# Crystals of space group Cmmm and their calculated densities

Below are calculated values of the densities for 14 crystals of space group Cmmm, obtained with PBE in the unnamed code. Unlike the other columns, the mean atomic mass comes straight from the chemical formula and was not calculated.

| crystal | density (g/cm³) | mean atomic mass (u) |
|---|---|---|
| Hg | 8.5 | 201 |
| Bi2Se3 | 6.9 | 131 |
| TaRuGe3 | 8.9 | 100 |
| TaWC2 | 11.3 | 97 |
| GaIn | 6.5 | 92 |
| OsH2 | 13.9 | 64 |
| Ge3SnO8 | 6.2 | 39 |
| MgZn5O6 | 6.1 | 37 |
| YAl3N4 | 4.6 | 28 |
| Al2ClF | 2.4 | 27 |
| KC | 1.9 | 26 |
| AlGaC4N4 | 2.4 | 20 |
| MnB6 | 3.7 | 17 |
| BC5 | 1.6 | 12 |

The mean atomic mass and the density broadly rise together: a higher mean atomic mass usually comes with a higher density. Bi2Se3 and OsH2 run against this tendency. Although the mean atomic mass of Bi2Se3 is higher, 131 u as against 64 u, its density (6.9 g/cm³) is lower than that of OsH2 (13.9 g/cm³). That Bi2Se3 is less dense than OsH2 while having heavier atoms follows from the larger volume per atom of Bi2Se3, 31.4 Å³ against 7.6 Å³, as density is mean atomic mass over volume per atom. Hg and TaWC2 also go against the tendency: Hg has the higher mean atomic mass (201 u against 97 u), yet its density is lower than that of TaWC2 (8.5 g/cm³ against 11.3 g/cm³). Density is the mean atomic mass divided by the volume per atom, and this explains why Hg is less dense than TaWC2 despite its heavier atoms: each atom takes up more room, 39.2 Å³ compared with 14.2 Å³. Taken as a group, the 3 crystals that contain aluminium average 3.1 g/cm³ in density, against 6.9 g/cm³ for all other entries.